For this exercise, 8 antimony-doped crystals were calculated with PBE+D3(BJ) in GPAW 26.7.0, and the table gives their substitution energy and density of states near the Fermi level.

| crystal | crystal structure | defect | substitution energy (eV) | DOS within 0.4 eV of the Fermi level (states/eV per atom) |
|---|---|---|---|---|
| NbW2MoS8 | P-6m2 | Sb-doped, cell of 36 atoms | 4.9 | 0.265 |
| ReSnS4 | P-6m2 | Sb-doped, cell of 24 atoms | 0.4 | 0.344 |
| Pt3Se5S | P3m1 | Sb-doped, cell of 36 atoms | 0.1 | 0.254 |
| Pt3TeSe5 | P3m1 | Sb-doped, cell of 36 atoms | 0.1 | 0.316 |
| NbMoSe4 | P-6m2 | Sb-doped, cell of 24 atoms | 1.7 | 0.381 |
| ZrNbMo2S8 | P3m1 | Sb-doped, cell of 36 atoms | 3.9 | 0.373 |
| IrTe2 | CdI2 type | Sb-doped, cell of 27 atoms | 0.4 | 0.553 |
| VSe2 | CdI2 type | Sb-doped, +1.5% biaxial strain in the (0001) plane, cell of 24 atoms | 1.1 | 0.662 |

Looking down the density of states near the Fermi level column, the largest value belongs to Sb-doped VSe2 (0.662 states/eV per atom) and the smallest to Sb-doped Pt3Se5S (0.254 states/eV per atom). If we sort the crystals by substitution energy, the density of states near the Fermi level goes up and down without a clear pattern. The 4 crystals that contain sulfur have a mean density of states near the Fermi level of 0.309 states/eV per atom. The others have a mean of 0.478 states/eV per atom. These are neutral defects. Their energies are for exchange of atoms with the pure elements.